Calculated transverse speed of sound, Poisson's ratio and maximum atomic spin moment of crystals with the cubic Laves structure

The table lists the transverse speed of sound, Poisson's ratio and maximum atomic spin moment of 6 crystals with the cubic Laves structure, calculated with PBEsol in VASP.

```
crystal  transverse speed of sound (km/s)  Poisson's ratio  max. spin moment of an atom (μB)
SrCo2                               1.506             0.41                             1.389
BaRh2                               1.850             0.37                             0.046
MnCo2                               2.890             0.33                             3.356
ZrFe2                               2.943             0.32                             1.730
ScFe2                               3.286             0.30                             1.521
ScCo2                               2.921             0.24                             0.704
```

Crystals with a higher transverse speed of sound tend to have a lower Poisson's ratio. Compare ZrFe2 and ScCo2. The transverse speed of sound is higher for ZrFe2 (2.943 km/s) than for ScCo2 (2.921 km/s), while the Poisson's ratio is higher for ZrFe2 (0.32) than for ScCo2 (0.24). With almost equal transverse speeds of sound, 2.943 km/s for ZrFe2 and 2.921 km/s for ScCo2, the two crystals still differ markedly in Poisson's ratio: 0.32 against 0.24. No crystal in the table exceeds the Poisson's ratio of SrCo2, which is 0.41. None falls below that of ScCo2, which is 0.24.